**Worked example: elastic constant C11 and shear modulus of crystals of space group I4/mmm**

The table below lists the elastic constant C11 and shear modulus of 13 crystals of space group I4/mmm, all calculated with SevenNet-0 in SevenNet.

| crystal | C11 (GPa) | shear modulus (GPa) |
|---|---|---|
| Ta2NbC3 | 472.4 | 133 |
| Ta2Mo3 | 294.6 | 42 |
| Fe4CoNi3 | 239.0 | 51 |
| Co2Au | 223.9 | 46 |
| Sr2Ti2P2OF2 | 205.3 | 40 |
| Fe2CoPt | 176.9 | 34 |
| Co2PdSi6 | 160.5 | 15 |
| Ba4SrO5 | 110.5 | 32 |
| Ba4CdO5 | 96.1 | 29 |
| Sr4P2O | 84.0 | 26 |
| Sr4As2O | 75.7 | 19 |
| Sr4Sb2O | 75.5 | 16 |
| Sr4Bi2O | 53.5 | 13 |

In most cases, the crystal with the higher elastic constant C11 also has the higher shear modulus. The tendency does not hold for Co2PdSi6 and Sr4P2O. The elastic constant C11 of Co2PdSi6 is higher, 160.5 GPa against 84.0 GPa, but its shear modulus, 15 GPa, is lower than that of Sr4P2O, 26 GPa. No crystal in the table exceeds Ta2NbC3 in shear modulus (133 GPa), and none falls below Sr4Bi2O (13 GPa).